Crystals of space group C2 that contain oxygen compared by band gap and formation energy

For 14 crystals of space group C2 that contain oxygen, the band gap and formation energy were calculated with LDA, using VASP. The results are collected in the table that follows.

| crystal | band gap (eV) | formation energy (eV/atom) |
|---|---|---|
| Li2S5N2O | 0.0 | -0.3645 |
| BaSr2Co3O6 | 0.0 | -1.9806 |
| V2CdHgO7 | 1.9 | -2.0543 |
| V2CdCuO7 | 0.0 | -2.0609 |
| Mg8S3O5 | 1.3 | -2.2657 |
| SnSiO4 | 3.0 | -2.3192 |
| Si2CO6 | 6.3 | -2.5073 |
| TaGaO4 | 3.3 | -2.6063 |
| ZrHf2Si2SnO12 | 3.8 | -3.0342 |
| TiSi3O8 | 4.5 | -3.1497 |
| LaNb2AlO8 | 3.0 | -3.2334 |
| LaScNb2O8 | 3.2 | -3.4759 |
| LaY2ScSi4O14 | 4.7 | -3.5734 |
| YScTa2O8 | 3.7 | -3.6058 |

The table points to an inverse tendency: the band gap mostly declines as the formation energy grows. The tendency does not hold everywhere. For Si2CO6, the formation energy is -2.5073 eV/atom, above the -3.4759 eV/atom of LaScNb2O8, but the band gap of Si2CO6, 6.3 eV, is larger than that of LaScNb2O8, 3.2 eV. Averaged over the 5 crystals that contain silicon, the band gap is 4.5 eV. For the remainder, the average is 1.8 eV.